**Antimony-doped crystals: change in volume per atom and density of states near the Fermi level**

All 7 antimony-doped crystals in the table were run through VASP 6.6.1 with LDA to obtain their change in volume per atom and density of states near the Fermi level.

| crystal | crystal structure | defect | change in volume (%) | DOS within 0.4 eV of the Fermi level (states/eV per atom) |
|---|---|---|---|---|
| TaSiC2 | P3m1 | Sb-doped, cell of 36 atoms | 2.06 | 0.4 |
| Si3GeSnC3 | P3m1 | Sb-doped, cell of 32 atoms | 0.73 | 0.2 |
| Co3NiSi8 | Pm-3m | Sb-doped, cell of 24 atoms | 3.37 | 0.2 |
| Si5Sn3 | R3m | Sb-doped, +1.6% biaxial strain in the (0001) plane, cell of 32 atoms | 0.27 | 0.1 |
| Ge3Sn | R3m | Sb-doped, +0.5% biaxial strain in the (0001) plane, cell of 28 atoms | 1.03 | 0.1 |
| ZrTaNb2N4 | P3m1 | Sb-doped, −2.4% biaxial strain in the (0001) plane, cell of 32 atoms | 1.30 | 0.2 |
| WMo3N4 | P-3m1 | Sb-doped, cell of 32 atoms | 2.44 | 0.4 |

Range of change in volume per atom: from 0.27 % for Sb-doped Si5Sn3 up to 3.37 % for Sb-doped Co3NiSi8. There is a general tendency for a larger change in volume per atom to come with a higher density of states near the Fermi level. An exception is Sb-doped Co3NiSi8 against Sb-doped TaSiC2. Its change in volume per atom is larger (3.37 % against 2.06 %), yet its density of states near the Fermi level is lower (0.2 states/eV per atom against 0.4 states/eV per atom). The 3 crystals that contain tin have a mean change in volume per atom of 0.68 %, against 2.29 % for the rest.